Below are 11 films with (100) faces with their surface energy, work function, density of states near the Fermi level and mean nearest-neighbour distance. All values were calculated with r2SCAN using the unnamed plane-wave code.

```
crystal          crystal structure    film  surface energy (J/m²)  work function (eV)  DOS within 0.2 eV of the Fermi level (states/eV per atom)  mean nearest-neighbour distance (Å)
Ti2N(100)                   rutile   9.9 Å                  3.010                3.44                                                       0.90                                 2.05
ZrTi2O(100)                   Cmmm   9.3 Å                  1.935                3.92                                                       0.81                                 2.13
TiVCo2Si2(100)              Pmn2_1   5.4 Å                  2.918                4.75                                                       0.94                                 2.30
CoIrSiGe(100)                 P2_1  13.8 Å                  1.649                4.60                                                       0.60                                 2.31
PtSi(100)                     Pnma  13.9 Å                  1.589                5.07                                                       0.26                                 2.39
TiNiGe2(100)                Pmn2_1   3.9 Å                  1.100                4.59                                                       0.47                                 2.44
IrRu2(100)                    Immm   6.8 Å                  3.136                4.41                                                       1.25                                 2.56
TiTaSi2Ge2(100)                 C2   6.4 Å                  1.817                4.27                                                       0.48                                 2.56
VAl3(100)                   I4/mmm   5.7 Å                  2.097                4.46                                                       0.56                                 2.65
Ta8W(100)                   I4/mmm  14.7 Å                  2.678                3.81                                                       0.80                                 2.77
Ag8Au(100)                  I4/mmm  17.2 Å                  1.091                4.15                                                       0.32                                 2.86
```

- The density of states near the Fermi level and the surface energy mostly move together, so a higher density of states near the Fermi level usually means a higher surface energy.
- ZrTi2O(100) doesn't follow this tendency: its density of states near the Fermi level is higher than that of VAl3(100) (0.81 states/eV per atom against 0.56 states/eV per atom), yet its surface energy is lower (1.935 J/m² against 2.097 J/m²).
- Among these, IrRu2(100) has the highest density of states near the Fermi level (1.25 states/eV per atom) and PtSi(100) has the lowest density of states near the Fermi level (0.26 states/eV per atom).